The table gives volume per atom, density and shear modulus for 10 crystals that contain vanadium, calculated with PET-OMat-S in UPET.

<table>
<tr><th>crystal</th><th>structure</th><th>volume per atom (Å³)</th><th>density (g/cm³)</th><th>shear modulus (GPa)</th></tr>
<tr><td>V2InTlO6</td><td>R3</td><td>25.406</td><td>3.38</td><td>4.22</td></tr>
<tr><td>VCu3Se3S</td><td>R3m</td><td>21.569</td><td>4.91</td><td>21.28</td></tr>
<tr><td>V4GeSn3</td><td>P2/m</td><td>19.869</td><td>6.61</td><td>31.46</td></tr>
<tr><td>VCoSn</td><td>half-Heusler</td><td>16.294</td><td>7.76</td><td>45.58</td></tr>
<tr><td>ZrVSi2</td><td>Pmn2_1</td><td>15.451</td><td>5.33</td><td>93.33</td></tr>
<tr><td>V2W3</td><td>C2/m</td><td>15.104</td><td>14.37</td><td>83.19</td></tr>
<tr><td>TiVSi4</td><td>F222</td><td>13.465</td><td>4.34</td><td>119.76</td></tr>
<tr><td>VNi2</td><td>Immm</td><td>11.416</td><td>8.16</td><td>80.51</td></tr>
<tr><td>VCo4Si</td><td>Pmc2_1</td><td>10.903</td><td>7.99</td><td>91.52</td></tr>
<tr><td>VMoH</td><td>Cm</td><td>10.587</td><td>7.73</td><td>64.60</td></tr>
</table>

At the ends of the shear modulus range stand V2InTlO6, with 4.22 GPa, and TiVSi4, with 119.76 GPa. A higher shear modulus tends to go with a smaller volume per atom, with some exceptions. The tendency fails for ZrVSi2 and VMoH: shear modulus 93.33 GPa against 64.60 GPa, volume per atom 15.451 Å³ against 10.587 Å³. The crystal with the higher shear modulus, ZrVSi2, has the larger volume per atom. The tendency likewise fails for TiVSi4 against VCo4Si: a higher shear modulus (119.76 GPa against 91.52 GPa) goes with a larger volume per atom (13.465 Å³ against 10.903 Å³).